For 9 point defects in crystals that contain tantalum, the density of states near the Fermi level and outward shift of the neighbours given here were computed with r2SCAN, using the unnamed code.

| crystal | crystal structure | defect | DOS within 0.4 eV of the Fermi level (states/eV per atom) | mean outward shift of neighbours (Å) |
|---|---|---|---|---|
| Ba3Ti2TaO9 | P-3m1 | O vacancy (next to 1 Ta and 1 Ti), cell of 29 atoms | 0.295 | 0.096 |
| TaW2N3 | P-6m2 | N vacancy (next to 6 W), cell of 23 atoms | 0.262 | -0.032 |
| Ti3Ta2Si3 | Ama2 | Ti-on-Ta antisite (15-fold site), cell of 32 atoms | 0.687 | 0.001 |
| ZrTaCu | I4mm | Zr vacancy, cell of 26 atoms | 0.852 | -0.054 |
| TaNb2C3 | P2/m | C vacancy (site 2 of 4), cell of 23 atoms | 0.339 | 0.058 |
| Ta2BP | R-3m | Ta vacancy, cell of 27 atoms | 0.349 | 0.026 |
| TaCo2 | R-3m | Ta-on-Co antisite (site 1 of 2), +1% biaxial strain in the (111) plane, cell of 24 atoms | 1.243 | 0.029 |
| TaCo3 | Cu3Au type | Co vacancy, cell of 31 atoms | 0.896 | -0.010 |
| Ta3CN2 | R32 | C vacancy, cell of 23 atoms | 0.343 | 0.024 |

Within this table there is no discernible connection between the density of states near the Fermi level and the outward shift of the neighbours. The largest outward shift of the neighbours in the set belongs to the O vacancy in Ba3Ti2TaO9 (0.096 Å), and the smallest belongs to the Zr vacancy in ZrTaCu (-0.054 Å).